## Computed density of states near the Fermi level and work function for films with (10-10) faces that contain tin

The table holds 7 films with (10-10) faces that contain tin with their density of states near the Fermi level and work function, all calculated with r2SCAN using the unnamed code.

```
crystal          crystal structure                    film  DOS within 0.2 eV of the Fermi level (states/eV per atom)  work function (eV)
CuAuSnSb(10-10)                  –  7 Å, Sb at the surface                                                       0.34                 5.0
CuAuGeSn(10-10)                  –  7 Å, Ge at the surface                                                       0.43                 4.5
CuSn(10-10)              NiAs type                   3.6 Å                                                       0.48                 4.4
Cu3AuSn4(10-10)              P-3m1                   7.2 Å                                                       0.50                 4.3
InSn(10-10)              NiAs type                  15.9 Å                                                       0.50                 4.2
ZrHfSn(10-10)                P-62m                  13.3 Å                                                       0.78                 3.9
La2Sn(10-10)              P6_3/mmc                  19.7 Å                                                       0.95                 3.2
```

Of all rows, La2Sn(10-10) shows the highest density of states near the Fermi level, at 0.95 states/eV per atom. The lowest density of states near the Fermi level belongs to CuAuSnSb(10-10), at 0.34 states/eV per atom. I see a tendency for the density of states near the Fermi level to be lower where the work function is larger. The 4 crystals that contain copper have a mean density of states near the Fermi level of 0.44 states/eV per atom, the others one of 0.74 states/eV per atom.